**Maximum atomic spin moment and density of states near the Fermi level for a set of point defects in crystals that contain platinum**

The following 11 point defects in crystals that contain platinum are listed with their maximum atomic spin moment and density of states near the Fermi level, as calculated with HSE06 in the unnamed program.

```
crystal  crystal structure                      defect  max. spin moment of an atom (μB)  DOS within 0.4 eV of the Fermi level (states/eV per atom)
CoPtO2                R-3m  Au-doped, cell of 28 atoms                               0.9                                                        0.1
VPt3                I4/mmm                    16.7% Au                               2.0                                                        0.5
Ag3Pt           Cu3Au type  Co-doped, cell of 32 atoms                               2.1                                                        0.2
PtMo3                Pm-3n  Co-doped, cell of 32 atoms                               2.3                                                        0.7
AgPt3           Cu3Au type  Fe-doped, cell of 32 atoms                               3.9                                                        0.6
Al2Pt         antifluorite  Mn-doped, cell of 24 atoms                               3.9                                                        0.4
TiPt3           Cu3Au type  Mn-doped, cell of 32 atoms                               4.2                                                        0.3
AlPt                 P2_13                    3.12% Mn                               4.3                                                        0.1
MnPt3           Cu3Au type  Al-doped, cell of 32 atoms                               4.4                                                        0.5
FePt3               P4/mmm  Mn-doped, cell of 32 atoms                               4.4                                                        0.5
Mg2Pt               I4/mcm  Mn-doped, cell of 24 atoms                               4.5                                                        0.3
```

The maximum atomic spin moment does not follow the density of states near the Fermi level in any clear way for these crystals.